Calculated minimum direct gaps of crystals of two elements

The table collects the calculated minimum direct gaps of 10 crystals of two elements, obtained with r2SCAN+rVV10 as implemented in VASP. The calculations were carried out on structures that had already been relaxed with PBE+D3(BJ). Unlike the other quantities, the mean atomic mass was not calculated but derived from the formula.

```
crystal    structure  mean atomic mass (u)  minimum direct gap (eV)
SnH4            Pban                    25                     5.32
NiO2           P-3m1                    30                     1.32
MnS2             P-1                    40                     0.33
SeS               P2                    56                     1.22
BaCl2       fluorite                    69                     5.93
ZnSe     zinc blende                    72                     1.86
GaSe        P6_3/mmc                    74                     1.27
HfS2          P6_3mc                    81                     2.19
WSe2             R3m                   114                     1.79
SnI4            P2/c                   125                     0.60
```

The largest minimum direct gap in the table is found for BaCl2 (5.93 eV), and the smallest minimum direct gap for MnS2 (0.33 eV). A clear correlation between mean atomic mass and minimum direct gap is not found in the present data.